# A table of minimum direct gaps for crystals that contain arsenic

We calculated the minimum direct gaps of 12 crystals that contain arsenic with HSE06, using VASP 6.6.1, and collected the results in the table below. The crystal structures were relaxed beforehand with r2SCAN. The mean atomic mass comes straight from the formula, not from the calculations.

\begin{tabular}{lrrr}
\hline
crystal & structure & minimum direct gap (eV) & mean atomic mass (u) \\
\hline
BeHgSn2As4 & I-4 & 0.45 & 93.3 \\
AlInSbAs & R3m & 0.74 & 84.6 \\
In7As3P4 & R3m & 0.77 & 82.3 \\
Al2In2Sb3As & Pmm2 & 0.99 & 90.5 \\
Al3As2N & I-4m2 & 0.99 & 40.8 \\
BaCd2AsP & P4mm & 1.12 & 93.6 \\
Al4Sb3As & Amm2 & 1.17 & 68.5 \\
Al2GaInSbAs3 & P1 & 1.18 & 73.1 \\
AlB3As4 & P-43m & 1.59 & 44.9 \\
GaAlAs2 & P3m1 & 1.62 & 61.6 \\
B3AsP2 & Cmc2\_1 & 2.06 & 28.2 \\
GaB2As2P & P3m1 & 2.14 & 45.4 \\
\hline
\end{tabular}

Ordering the crystals by rising mean atomic mass puts them roughly in order of falling minimum direct gap. Al2GaInSbAs3 and Al3As2N are an exception. Al2GaInSbAs3 has a higher mean atomic mass than Al3As2N (73.1 u and 40.8 u), but a larger minimum direct gap (1.18 eV and 0.99 eV). The largest minimum direct gap belongs to GaB2As2P (2.14 eV), the smallest minimum direct gap to BeHgSn2As4 (0.45 eV). In the table, 3 crystals contain boron. Their mean minimum direct gap is 1.93 eV, compared with 1.00 eV for the rest.